### Results for single layers: ionisation energy, mean nearest-neighbour distance and effective electron mass

The table lists the ionisation energy, mean nearest-neighbour distance and effective electron mass of 7 single layers. I calculated all values with PBE in GPAW 26.7.0.

| crystal | ionisation energy (eV) | mean nearest-neighbour distance (Å) | electron mass (mₑ) |
|---|---|---|---|
| ReMoS4 | 4.7 | 2.40 | 1.2 |
| MnI2 | 5.5 | 2.92 | 0.9 |
| Sc2Te3 | 5.3 | 2.88 | 0.5 |
| GaInSeS | 5.8 | 2.53 | 0.2 |
| Ga2TeS | 5.6 | 2.46 | 0.2 |
| GeSnBi4Te8 | 5.0 | 3.07 | 0.1 |
| Bi2TeSe2 | 5.9 | 2.97 | 0.1 |

Where the mean nearest-neighbour distance is larger, the effective electron mass is mostly smaller. Against this trend, MnI2 has an effective electron mass of 0.9 mₑ, which is larger than the 0.2 mₑ of Ga2TeS, although its mean nearest-neighbour distance of 2.92 Å is larger than the 2.46 Å of Ga2TeS.